### Calculated transverse speed of sound and mean nearest-neighbour distance of crystals that contain phosphorus

The table lists the calculated transverse speed of sound and mean nearest-neighbour distance of 6 crystals that contain phosphorus, obtained at the vdW-DF-cx level with SIESTA 5.4.2.

```
crystal              transverse speed of sound (km/s)  mean nearest-neighbour distance (Å)
Rh2P (antifluorite)                               3.1                                 2.39
MgCdGe2P4 (I-4)                                   2.9                                 2.42
LiYAgP2 (Pmmm)                                    2.4                                 2.54
InP (zinc blende)                                 2.6                                 2.57
NaLi2P (Heusler)                                  4.0                                 2.73
YPbPS (P4/mmm)                                    2.7                                 2.89
```

The mean nearest-neighbour distance ranged from 2.39 Å for Rh2P to 2.89 Å for YPbPS. No clear link between the transverse speed of sound and the mean nearest-neighbour distance emerged from these values.